**Comparison of surface energy and mean nearest-neighbour distance across films with (10-10) faces**

Calculations with PET-MAD-S 1.6+D3(BJ) in UPET 0.3.1 were carried out for 10 films with (10-10) faces, and the resulting surface energy and mean nearest-neighbour distance are tabulated below.

| crystal | crystal structure | film | surface energy (J/m²) | mean nearest-neighbour distance (Å) |
|---|---|---|---|---|
| CaLiP(10-10) | P-62m | 6.0 Å | 1.313 | 2.6334 |
| LiZnSb(10-10) | P6_3mc | 3.9 Å | 1.005 | 2.5743 |
| LiBr(10-10) | wurtzite | 3.6 Å | 0.240 | 2.4251 |
| Ga3As2P(10-10) | P6_3mc | 3.4 Å | 0.636 | 2.3481 |
| AlP(10-10) | wurtzite | 16.7 Å | 1.053 | 2.3306 |
| GaP(10-10) | wurtzite | 13.3 Å | 0.940 | 2.3156 |
| Ca2PbF6(10-10) | P-3m1 | 13.7 Å | 0.831 | 2.3035 |
| Al2Ga3SbAs3N3(10-10) | P31m | 15.4 Å | -0.505 | 2.1142 |
| Li2ZrF6(10-10) | P-31m | 12.9 Å | 0.504 | 1.9531 |
| Zn3Si2GeN6(10-10) | P31m | 4.7 Å | 1.813 | 1.7575 |

When the mean nearest-neighbour distance is compared with the surface energy, no consistent pattern is found for these crystals. A mean surface energy of 0.357 J/m² is obtained for the 3 crystals that contain gallium, and one of 0.966 J/m² for the rest.